The table lists the gap between filled and empty levels, maximum atomic spin moment and defect formation energy of 12 point defects in crystals that contain oxygen, calculated with PBEsol in Quantum ESPRESSO.

```
crystal     crystal structure                                      defect  gap between filled and empty levels (eV)  max. spin moment of an atom (μB)  defect formation energy (eV)
TiMnO3                    R3c         Mn-on-Ti antisite, cell of 40 atoms                                      0.09                             3.726                          4.24
ZrHf3O8                  P2/m  Hf vacancy (site 2 of 2), cell of 23 atoms                                      0.00                             0.631                         17.81
ScAlIn2O6                  R3  In vacancy (site 2 of 2), cell of 39 atoms                                      0.00                             0.372                          8.23
ScNbO4                   P2/c         Sc-on-Nb antisite, cell of 24 atoms                                      0.00                             0.315                          3.52
BeO                  P4_2/mnm                Be vacancy, cell of 31 atoms                                      0.00                             0.300                          3.31
SrLaGaO4                 I4mm                Ga vacancy, cell of 34 atoms                                      0.00                             0.292                          8.50
RbHf2GaO6              P4/mmm         Ga-on-Hf antisite, cell of 30 atoms                                      0.00                             0.227                          6.74
Mg2SiO4                spinel                Mg vacancy, cell of 27 atoms                                      0.00                             0.224                          8.30
Si2N2O                 Cmc2_1           Cu interstitial, cell of 31 atoms                                      0.00                             0.188                          4.13
TiCoCuO4                 Imma         Co-on-Ti antisite, cell of 28 atoms                                      0.00                             0.122                          5.31
Li3Al2GaO6               C2/m  Li vacancy (site 1 of 2), cell of 35 atoms                                      0.00                             0.101                          4.95
BaSrZrHfO6             P4/mmm  Sr vacancy (site 1 of 2), cell of 39 atoms                                      0.00                             0.003                          8.60
```

In this set, knowing the defect formation energy gives no useful indication of the gap between filled and empty levels. The Hf vacancy in ZrHf3O8 marks the upper end of the defect formation energy range with 17.81 eV, and the Be vacancy in BeO the lower end with 3.31 eV. Averaged over the 3 crystals that contain hafnium, the defect formation energy is 11.05 eV, against 5.61 eV for the rest. Defect energies are for neutral defects, with atoms exchanged against the pure elements.